The density of states near the Fermi level, work function and surface energy of films that contain germanium

Here are 14 films that contain germanium, each with its density of states near the Fermi level, work function and surface energy as calculated using PBEsol in VASP 6.6.1.

\begin{tabular}{lrrrrr}
\hline
crystal & crystal structure & film & DOS within 0.2 eV of the Fermi level (states/eV per atom) & work function (eV) & surface energy (J/m²) \\
\hline
Hf2Ge(101) & I4/mcm & 6.2 Å & 0.94 & 3.52 & 2.21 \\
ScGe(001) & Cmcm & 11.2 Å & 0.55 & 3.73 & 1.38 \\
Zr2SiGe(100) & Pmn2\_1 & 5.7 Å & 0.42 & 3.78 & 1.86 \\
LaCu2Ge2(100) & I4/mmm & 6.3 Å & 0.56 & 4.00 & 1.50 \\
LiPd2Ge(110) & Heusler & 4.2 Å & 0.42 & 4.07 & 0.98 \\
TiGe2(100) & Fddd & 6.3 Å & 0.86 & 4.07 & 1.82 \\
ZrPtGe2(100) & Pmn2\_1 & 8.1 Å & 0.50 & 4.20 & 1.37 \\
HfGe2(001) & Cmcm & 9.4 Å & 0.35 & 4.29 & 1.37 \\
TiVSi2Ge2(100) & C2 & 6.3 Å & 0.70 & 4.33 & 1.85 \\
PdPtSiGe(010) & Pmc2\_1 & 18.3 Å & 0.33 & 4.34 & 1.72 \\
WGe2(110) & I4/mmm & 11.7 Å & 0.61 & 4.45 & 1.94 \\
TaGe2(001) & Fddd & 11.1 Å & 0.64 & 4.50 & 1.73 \\
MnCo2Ge(110) & Heusler & 4.0 Å & 1.07 & 4.63 & 2.20 \\
NiPtGe(100) & Pmmn & 9.8 Å & 0.55 & 4.84 & 1.36 \\
\hline
\end{tabular}

A higher density of states near the Fermi level tends to go with a higher surface energy in this table. The comparison of NiPtGe(100) with PdPtSiGe(010) goes against the trend. With 0.55 states/eV per atom to 0.33 states/eV per atom, NiPtGe(100) has the higher density of states near the Fermi level, but with 1.36 J/m² to 1.72 J/m², its surface energy is the lower of the two. Of all the crystals here, MnCo2Ge(110) has the highest density of states near the Fermi level, at 1.07 states/eV per atom, and PdPtSiGe(010) the lowest density of states near the Fermi level, at 0.33 states/eV per atom.